Table of calculated band gap, density and volume per atom for crystals that contain tin

Listed below are the band gap, density and volume per atom of 8 crystals that contain tin, as calculated with r2SCAN+D3(BJ) using VASP. Mean atomic masses were obtained from the chemical formulas rather than from the calculations.

<table>
<tr><th>crystal</th><th>structure</th><th>band gap (eV)</th><th>density (g/cm³)</th><th>mean atomic mass (u)</th><th>volume per atom (Å³)</th></tr>
<tr><td>Ti2TaSnSe8</td><td>P2/m</td><td>0.00</td><td>6.0</td><td>85.6</td><td>23.498</td></tr>
<tr><td>W2Sn2SeS7</td><td>Pm</td><td>0.00</td><td>5.9</td><td>75.7</td><td>21.192</td></tr>
<tr><td>TaSnS4</td><td>P3m1</td><td>0.00</td><td>5.6</td><td>71.3</td><td>21.316</td></tr>
<tr><td>GeSn2Pb3P6</td><td>P31m</td><td>0.79</td><td>5.3</td><td>93.1</td><td>29.328</td></tr>
<tr><td>CdSnTeSe</td><td>P-6m2</td><td>0.00</td><td>5.0</td><td>109.4</td><td>36.152</td></tr>
<tr><td>SiGeSn2</td><td>R3m</td><td>0.00</td><td>5.0</td><td>84.5</td><td>27.935</td></tr>
<tr><td>Si2Ge5Sn</td><td>P3m1</td><td>0.00</td><td>4.8</td><td>67.3</td><td>23.250</td></tr>
<tr><td>CsSnBr3</td><td>cubic perovskite</td><td>0.56</td><td>4.2</td><td>98.3</td><td>38.983</td></tr>
</table>

Where the volume per atom is larger, the mean atomic mass is mostly higher too. Counter to this tendency, the mean atomic mass of Si2Ge5Sn (67.3 u) is lower than that of W2Sn2SeS7 (75.7 u), even though the volume per atom of Si2Ge5Sn is larger (23.250 Å³ vs 21.192 Å³). The volume per atom is largest for CsSnBr3 (38.983 Å³) and smallest for W2Sn2SeS7 (21.192 Å³). The volume per atom of Ti2TaSnSe8 is 23.498 Å³, close to the 23.250 Å³ of Si2Ge5Sn, whereas the mean atomic mass is 85.6 u for Ti2TaSnSe8 and 67.3 u for Si2Ge5Sn.